Using VASP, we computed the formation energy and volume per atom of 9 crystals of space group R3m that contain nitrogen at the PBEsol level. The results are listed in the table.

| crystal | formation energy (eV/atom) | volume per atom (Å³) |
|---|---|---|
| In5As2P2N | -0.035 | 24.4 |
| Al4Sb2PN | -0.142 | 21.7 |
| Ga5As2P2N | -0.229 | 19.3 |
| Al5As2P2N | -0.467 | 19.2 |
| Ga4As2PN | -0.188 | 19.1 |
| Zr2Hf3Si4N | -0.776 | 17.2 |
| Li2Zn2PN | -0.350 | 12.4 |
| AlGa4N5 | -0.793 | 11.2 |
| Zr2HfNb2N5 | -1.683 | 11.2 |

A higher formation energy is, for most of the crystals, accompanied by a larger volume per atom. Comparing Ga4As2PN and Ga5As2P2N shows a deviation from this behaviour, since Ga4As2PN combines a higher formation energy (-0.188 eV/atom against -0.229 eV/atom) with a volume per atom that is smaller (19.1 Å³ against 19.3 Å³).

Separating the 6 crystals that contain phosphorus from the rest gives mean values of the volume per atom of 19.4 Å³ and 13.2 Å³, respectively. The volume per atom grows steadily along Al5As2P2N 19.2 Å³, Ga5As2P2N 19.3 Å³, In5As2P2N 24.4 Å³, a series in which one element descends through its group while the rest of the composition is unchanged. It should be kept in mind that such calculations do not establish whether every one of these crystals can be synthesised, and several exist only on paper.